### Table of band gaps for crystals that contain calcium

Listed here are 9 crystals that contain calcium with their band gaps. The values come from calculations with PBE0@PBE, run in GPAW. Structural relaxation preceded these calculations and was done with PBE. The mean atomic mass is not a calculated result. It follows from the chemical formula.

```
crystal,structure,band gap (eV),mean atomic mass (u)
K5SrCaP3,I-4m2,1.681,41.61
SrCaTeS,R3m,3.114,71.84
CaSnO2,R3m,3.283,47.70
CaZn3O4,Pm,3.638,37.53
Sr2CaMoO6,Fm-3m,4.549,40.73
CaZrHfPbO6,F-43m,5.191,61.30
CaSiO3,cubic perovskite,6.137,23.23
CaCO3,R-3c,7.930,20.02
CaF2,Pnma,10.430,26.02
```

- A larger band gap goes, on the whole, with a lower mean atomic mass.
- Against the trend, CaZrHfPbO6 combines a larger band gap than K5SrCaP3 (5.191 eV versus 1.681 eV) with a higher mean atomic mass (61.30 u versus 41.61 u).
- The band gap ranges from 1.681 eV for K5SrCaP3 to 10.430 eV for CaF2.